Listed below are 13 films with (010) faces together with their work function and density of states near the Fermi level, each obtained from a vdW-DF-cx calculation in SIESTA 5.4.2. Prior to these calculations, all structures had been relaxed using PBE.

| crystal | crystal structure | film | work function (eV) | DOS within 0.2 eV of the Fermi level (states/eV per atom) |
|---|---|---|---|---|
| Ba3Al2Si2(010) | Immm | 5.1 Å | 0.3 | 0.570 |
| NaY2ScS4(010) | C2/m | 5.8 Å | 2.5 | 0.470 |
| LaNiC2(010) | Amm2 | 6.9 Å | 3.2 | 0.558 |
| WMoC(010) | P2_12_12 | 7.8 Å | 3.5 | 0.668 |
| Sc2Pt3Si2(010) | Pbam | 4.4 Å | 3.6 | 0.599 |
| Ru2AsP(010) | Pmc2_1 | 6.5 Å | 4.0 | 0.601 |
| In3Ag2Au3Pd4(010) | Imm2 | 18.9 Å | 4.3 | 0.375 |
| TaW(010) | Cmmm | 13.9 Å | 4.5 | 0.833 |
| W3MoSi8(010) | Cmmm | 7.9 Å | 4.5 | 0.533 |
| VMo4(010) | Fmmm | 6.7 Å | 4.5 | 1.172 |
| PdPtSiGe(010) | Pmc2_1 | 18.5 Å | 4.7 | 0.393 |
| CoNiPt(010) | Imm2 | 9.1 Å | 4.8 | 1.339 |
| PdPtSi2(010) | Pmc2_1 | 6.1 Å | 4.9 | 0.483 |

There is no evident trend linking the work function to the density of states near the Fermi level across these entries. The work function ranges from 0.3 eV for Ba3Al2Si2(010) up to 4.9 eV for PdPtSi2(010).